### Band gap, ionisation energy and electron affinity of films with (010) faces

Below are band gap, ionisation energy and electron affinity of 9 films with (010) faces. None of the values is measured. They were computed in VASP with RPBE. Structure relaxation used a different method: PBE.

| crystal | crystal structure | film | band gap (eV) | ionisation energy (eV) | electron affinity (eV) |
|---|---|---|---|---|---|
| AlInCu2O4(010) | C2/m | 7.7 Å | 0.28 | 4.46 | 4.176 |
| Pb5SeS4(010) | C2/m | 8.6 Å | 1.41 | 4.56 | 3.147 |
| GaIn4As5(010) | Imm2 | 10.8 Å | 0.63 | 4.79 | 4.161 |
| Si3Ge(010) | P2_1/m | 7.8 Å, H-capped | 1.72 | 4.82 | 3.101 |
| TiO2(010) | Pnma | 9.4 Å | 2.95 | 7.21 | 4.261 |
| Sc4AlInN6(010) | Cmmm | 13.4 Å | 0.45 | 3.63 | 3.175 |
| LiBC5(010) | Amm2 | 11.5 Å | 0.31 | 5.13 | 4.823 |
| AlGaInAs3(010) | Imm2 | 4.2 Å | 1.40 | 5.14 | 3.732 |
| ZrHfO4(010) | Pc | 15.9 Å | 3.82 | 7.07 | 3.251 |

The ionisation energy and the band gap tend to rise together. Crystals with a higher ionisation energy mostly have a larger band gap. Compare LiBC5(010) with Pb5SeS4(010). The ionisation energy of LiBC5(010) is higher, at 5.13 eV against 4.56 eV. The band gap of LiBC5(010) is smaller, at 0.31 eV against 1.41 eV. This breaks the trend. The largest band gap belongs to ZrHfO4(010), at 3.82 eV. The smallest belongs to AlInCu2O4(010), at 0.28 eV. Mean band gap: 2.35 eV for the 3 crystals that contain oxygen, 0.99 eV for all others.